Here we have 6 films with (11-20) faces, and for each one the table lists the electron affinity and ionisation energy, all calculated with BLYP in Quantum ESPRESSO. Before any of these calculations, the crystal structures had been relaxed with PBEsol, which is another method.

```
crystal           crystal structure    film  electron affinity (eV)  ionisation energy (eV)
Al4AsP3(11-20)                  R3m   9.8 Å                    4.26                    5.34
Pb3SeS2(11-20)                P-3m1   4.2 Å                    2.89                    4.54
ScAlO3(11-20)                   R3c  10.1 Å                    2.54                    6.47
KSn2AsBr2(11-20)              P-6m2   8.3 Å                    3.22                    3.84
CdS(11-20)                 wurtzite   8.3 Å                    4.04                    5.88
BeGeAsP(11-20)                  R3m   9.4 Å                    4.67                    4.77
```

Nothing in the table has an ionisation energy above that of ScAlO3(11-20), 6.47 eV, or below that of KSn2AsBr2(11-20), 3.84 eV. Sorting these crystals by ionisation energy tells us nothing clear about their electron affinity. If we take just the 3 crystals that contain arsenic, their ionisation energy averages 4.65 eV, against 5.63 eV for the other crystals.